### Crystals of space group Pm-3m: minimum direct gap and volume per atom

The following 15 crystals of space group Pm-3m are listed with their minimum direct gap and volume per atom, as calculated with r2SCAN in the program VASP 6.6.1. The mean atomic mass requires no calculation beyond the formula, so it is not a computed result.

| crystal | minimum direct gap (eV) | mean atomic mass (u) | volume per atom (Å³) |
|---|---|---|---|
| SnPb3Te4 | 0.293 | 156 | 34.26 |
| Mg3PN | 2.189 | 24 | 14.24 |
| K3SF | 3.102 | 34 | 25.27 |
| Ca3SnO | 0.153 | 51 | 22.52 |
| Mg3ZnS4 | 0.856 | 33 | 17.19 |
| Pb4Se3S | 0.497 | 137 | 28.86 |
| Ca3GeS | 0.312 | 45 | 28.80 |
| Rb3TeF | 2.788 | 81 | 33.75 |
| SrCd3O4 | 0.644 | 61 | 14.15 |
| Ba3GeSe4 | 1.395 | 100 | 34.27 |
| Na3ClO | 2.724 | 24 | 17.71 |
| Sn3PbTe4 | 0.164 | 134 | 33.01 |
| Mg3CdO4 | 3.884 | 31 | 10.59 |
| Sr3GeSe4 | 1.189 | 81 | 29.14 |
| Na4Br3Cl | 5.220 | 46 | 25.16 |

The mean atomic mass generally follows the volume per atom. A larger volume per atom usually comes with a higher mean atomic mass, though not in every case. K3SF and SrCd3O4 go against this tendency. The volume per atom of K3SF is larger (25.27 Å³ against 14.15 Å³), while its mean atomic mass is lower: 34 u against 61 u. The volume per atom does not settle the mean atomic mass, as Pb4Se3S and Ca3GeS show. Their volume per atom is close (28.86 Å³ against 28.80 Å³), while their mean atomic mass is 137 u against 45 u. The volume per atom ranges from 10.59 Å³ for Mg3CdO4 to 34.27 Å³ for Ba3GeSe4. Grouping the table shows a mean volume per atom of 14.01 Å³ among the 3 crystals that contain magnesium and of 27.24 Å³ among the remainder.